The table below lists the minimum direct gap, electron affinity and ionisation energy of 8 films with (11-20) faces, all calculated with HSE06+D3(BJ)-ATM in the unnamed code. The structures entering these calculations come from an earlier relaxation with PBE.

```
crystal           crystal structure    film  minimum direct gap (eV)  electron affinity (eV)  ionisation energy (eV)
InGaZnO4(11-20)                 R3m   6.7 Å                      3.1                   4.285                    7.32
Mg3ZnO4(11-20)                 R-3m   7.6 Å                      2.7                   2.751                    5.49
Zn2SeS(11-20)                  P3m1   7.9 Å                      3.3                   3.332                    6.64
GaIn3As4(11-20)                 R3m  10.8 Å                      1.2                   4.045                    5.27
Al3In2Sb5(11-20)                R3m   9.0 Å                      1.7                   3.781                    5.13
CdHgTeS(11-20)                  R3m   8.9 Å                      1.7                   4.218                    5.92
GaInSb2(11-20)                  R3m  11.4 Å                      1.0                   3.873                    4.86
LaY4N5(11-20)                  R-3m   3.5 Å                      1.4                   1.521                    2.96
```

If you plot the ionisation energy against the minimum direct gap, most points follow a rising trend, so a larger minimum direct gap usually means a higher ionisation energy. Not every pair follows the trend. Compare Mg3ZnO4(11-20) and CdHgTeS(11-20): the minimum direct gap is 2.7 eV for Mg3ZnO4(11-20) and 1.7 eV for CdHgTeS(11-20), while the ionisation energy is 5.49 eV and 5.92 eV, so here the ionisation energy is lower for the crystal whose minimum direct gap is larger. A mean ionisation energy of 6.48 eV is found for the 3 crystals that contain zinc, against 4.83 eV for all the others.